## Computed outward shift of the neighbours, gap between filled and empty levels, defect formation energy and maximum shift of a host atom for point defects in crystals that contain lutetium

Below, 11 point defects in crystals that contain lutetium with their outward shift of the neighbours, gap between filled and empty levels, defect formation energy and maximum shift of a host atom, each value calculated at the PBEsol level in the unnamed plane-wave code.

```
crystal    crystal structure                                                    defect  mean outward shift of neighbours (Å)  gap between filled and empty levels (eV)  defect formation energy (eV)  max. shift of a host atom (Å)
LaLuY2O6                  Pm                 Y vacancy (4-fold site), cell of 29 atoms                                 0.392                                      0.00                          12.1                          1.144
LuInAsCl                   –                In-on-Lu antisite, sheet, cell of 36 atoms                                 0.220                                      0.25                           3.1                          0.268
LuV4AgO12                P-1                 O vacancy (site 6 of 6), cell of 35 atoms                                 0.167                                      0.22                           4.2                          0.185
La2LuScO6                 Pm                 O vacancy (site 4 of 6), cell of 29 atoms                                 0.145                                      0.43                           6.2                          0.181
LuTlSe2                 R-3m                              Se vacancy, cell of 27 atoms                                 0.140                                      0.51                           3.6                          0.399
La2LuYO6                  Pm  O vacancy (next to 1 La, 2 Lu and 1 Y), cell of 29 atoms                                 0.004                                      0.53                           6.5                          0.096
Lu3GaO6                  R-3                 O vacancy (site 1 of 2), cell of 39 atoms                                -0.063                                      2.74                           5.8                          0.597
SrLu2O4                 Cmcm                       Lu-on-Sr antisite, cell of 28 atoms                                -0.188                                      0.00                           0.5                          0.254
LuScSi2O7                 C2                 O vacancy (site 2 of 4), cell of 32 atoms                                -0.196                                      2.92                           6.1                          0.199
Lu2Si2O7            P4_12_12                              Si vacancy, cell of 43 atoms                                -0.240                                      0.69                          12.8                          1.528
LuAsO4              I4_1/amd                              As vacancy, cell of 47 atoms                                -0.441                                      0.70                           8.7                          1.819
```

Crystals with a larger gap between filled and empty levels tend to have a smaller outward shift of the neighbours, though not without exceptions. The O vacancy in La2LuScO6 and the Lu-on-Sr antisite in SrLu2O4 do not fit the tendency. The gap between filled and empty levels of the O vacancy in La2LuScO6 is larger (0.43 eV against 0.00 eV), while its outward shift of the neighbours is larger (0.145 Å against -0.188 Å).